Calculated volume per atom and minimum direct gap of crystals of space group R-3m

This table brings together 12 crystals of space group R-3m and reports their volume per atom and minimum direct gap, which we compute with optB88-vdW in VASP 6.6.1.

```
crystal   volume per atom (Å³)  minimum direct gap (eV)
Sb2TeSe2                29.501                     0.22
Bi2S3                   26.535                     0.62
Pb2TeSe                 32.289                     0.63
Pb2TeS                  30.791                     0.68
AlSiTe                  27.623                     1.14
AlSiS                   21.704                     1.41
AlSiSe                  23.836                     1.46
LuAgF4                  14.153                     2.25
ScAgF4                  13.274                     2.52
CdBr2                   29.398                     2.69
BSe                     16.608                     2.98
BS                      13.787                     3.22
```

The table shows a tendency for the volume per atom to decrease as the minimum direct gap increases. One exception involves CdBr2 and AlSiS. Although CdBr2 has the larger minimum direct gap, with 2.69 eV against 1.41 eV, its volume per atom of 29.398 Å³ is larger than that of AlSiS, 21.704 Å³. The 4 crystals that contain tellurium have a mean volume per atom of 30.051 Å³, the others one of 19.912 Å³.